This table holds 7 films with (0001) faces. The ionisation energy, minimum direct gap and electron affinity shown for each were calculated with LDA in SIESTA. I took crystal structures that had already been relaxed with PBEsol.

```
crystal           crystal structure                    film  ionisation energy (eV)  minimum direct gap (eV)  electron affinity (eV)
Ge15As2N18(0001)                  –  8 Å, As at the surface                     5.7                      0.9                   4.850
Ge15P2N18(0001)                   –   8 Å, P at the surface                     5.8                      1.0                   4.976
ScInO3(0001)                    R-3                   4.8 Å                     5.7                      2.3                   3.411
Ga2O3(0001)                    R-3c                   9.0 Å                     7.2                      2.9                   4.397
TiZnO3(0001)                    R-3                  13.8 Å                     6.6                      3.2                   3.505
SiO2(0001)                   P3_221                   9.1 Å                     8.7                      3.8                   4.875
MgGeO3(0001)                    R-3                  13.8 Å                     6.0                      3.9                   2.209
```

A larger minimum direct gap tends to come with a higher ionisation energy here, although the pattern is not strict. Not every pair fits. The ionisation energy of MgGeO3(0001) is lower than that of Ga2O3(0001) (6.0 eV against 7.2 eV), although the minimum direct gap of MgGeO3(0001) is larger (3.9 eV against 2.9 eV).